# Volume per atom and density of crystals of space group P-6m2 that contain carbon

We calculate the volume per atom and density of 7 crystals of space group P-6m2 that contain carbon with PBE+D3(BJ) in VASP, and the following table reports the results.

| crystal | volume per atom (Å³) | density (g/cm³) |
|---|---|---|
| SnC3 | 15.66 | 4.103 |
| SiC3 | 12.30 | 2.164 |
| GeSiC2 | 14.47 | 3.579 |
| PbC7 | 12.94 | 4.673 |
| GeC7 | 10.87 | 2.991 |
| SiC7 | 10.29 | 2.263 |
| SnC7 | 12.34 | 3.410 |

On the whole, the density grows with the volume per atom, although the trend admits exceptions. SnC3 and PbC7 depart from the trend. With a volume per atom of 15.66 Å³, SnC3 exceeds PbC7 (12.94 Å³), yet the density of SnC3, 4.103 g/cm³, is lower than that of PbC7, 4.673 g/cm³. To obtain the density, one divides the mean atomic mass by the volume per atom. If the mass is in u and the volume in Å³, the factor 1.6605 turns the result into g/cm³. The series SiC7 10.29 Å³, GeC7 10.87 Å³, SnC7 12.34 Å³, PbC7 12.94 Å³ changes only one element, moving down its group, and the volume per atom grows at each step. For SiC3 the volume per atom is 12.30 Å³, for SnC7 it is 12.34 Å³, almost the same. The density, in contrast, differs clearly: 2.164 g/cm³ and 3.410 g/cm³. For the volume per atom, SnC3 marks the upper end of the table at 15.66 Å³, and SiC7 marks the lower end at 10.29 Å³.